# Substitution energy, distance to the site's neighbours and change in volume per atom of cadmium-doped crystals

Below are 16 cadmium-doped crystals. For each one the substitution energy, distance to the site's neighbours and change in volume per atom were calculated with PET-OMat-S, using UPET.

```
crystal      crystal structure                      defect  substitution energy (eV)  mean distance to neighbours (Å)  change in volume (%)
Al5Ni3                    C2/m  Cd-doped, cell of 32 atoms                      1.22                           2.7485                 1.668
In6Sb2As3P                P3m1  Cd-doped, cell of 36 atoms                      0.43                           2.7358                -0.493
ScInN2                  P4/mmm  Cd-doped, cell of 32 atoms                      1.29                           2.3706                 0.417
Ga5In3N8                  P3m1  Cd-doped, cell of 48 atoms                      2.71                           2.2618                 1.849
TiAu2                   I4/mmm  Cd-doped, cell of 27 atoms                      0.96                           2.8810                 0.728
LiAuS                     Fddd  Cd-doped, cell of 24 atoms                      2.13                           2.6561                 2.879
MgAg3                   I4/mmm  Cd-doped, cell of 32 atoms                      0.46                           2.9632                 0.444
AlGaO3                     R3c  Cd-doped, cell of 40 atoms                      3.52                           2.2700                 2.402
SnSbPS6                     R3  Cd-doped, cell of 36 atoms                     -0.32                           2.7571                -0.618
Zn2NiPd                   Pmmm  Cd-doped, cell of 32 atoms                      1.49                           2.7665                 1.474
TaNbAl6                   Cmmm  Cd-doped, cell of 32 atoms                      1.13                           2.8723                 1.079
Li2Mg2BiAs               P-4m2  Cd-doped, cell of 24 atoms                      0.62                           3.0870                 0.676
TiAlCu2                Heusler  Cd-doped, cell of 32 atoms                      1.00                           2.6941                 1.187
SnP                  rock salt  Cd-doped, cell of 32 atoms                      0.16                           2.8179                -0.586
AlGa3In2As6                 Pm  Cd-doped, cell of 24 atoms                      0.87                           2.6154                 1.653
AlGa2In2Sb5               Imm2  Cd-doped, cell of 30 atoms                      0.35                           2.8348                 0.912
```

Of all the crystals, Cd-doped AlGaO3 has the highest substitution energy. It is 3.52 eV. At the other end stands Cd-doped SnSbPS6, with -0.32 eV. Sort the crystals by substitution energy. The change in volume per atom then mostly grows as well. So a higher substitution energy tends to mean a larger change in volume per atom. The trend fails for Cd-doped ScInN2 and Cd-doped AlGa3In2As6. Their substitution energy values are 1.29 eV and 0.87 eV. Their change in volume per atom values are 0.417 % and 1.653 %. The change in volume per atom of Cd-doped ScInN2 is smaller, although its substitution energy is higher. The mean substitution energy is 0.09 eV for the 3 crystals that contain phosphorus. For the others it is 1.37 eV.